This log entry collects the interlayer binding energy, layer spacing and mean nearest-neighbour distance of 9 sheets that contain indium, calculated at the PBE+D3(BJ) level in Quantum ESPRESSO.

```
crystal                           form  binding energy of the two layers (J/m²)  layer spacing (Å)  mean nearest-neighbour distance (Å)
InPN2              parallel, N over In                                    0.372               7.20                                 1.81
GaInO2    turned 180°, O over a hollow                                    0.317               6.83                                 2.04
GaInS2             parallel, S over In                                    0.291               7.90                                 2.45
GaInSeS  turned 180°, Se over a hollow                                    0.296               8.02                                 2.51
InS          parallel, S over a hollow                                    0.286               8.06                                 2.53
GaInSe2           parallel, Se over Ga                                    0.300               8.16                                 2.57
In2SeS          turned 180°, S over In                                    0.292               8.25                                 2.60
InSe           turned 180°, Se over Se                                    0.188               9.09                                 2.66
InTe        parallel, Te over a hollow                                    0.303               8.69                                 2.82
```

The largest layer spacing in the table belongs to InSe (9.09 Å), the smallest layer spacing to GaInO2 (6.83 Å). On the whole, mean nearest-neighbour distance and layer spacing rise together. Where the mean nearest-neighbour distance is larger, the layer spacing is mostly larger too. Not every pair follows the tendency. The mean nearest-neighbour distance of GaInO2 is larger than that of InPN2 (2.04 Å versus 1.81 Å), while its layer spacing of 6.83 Å is smaller than the 7.20 Å of InPN2.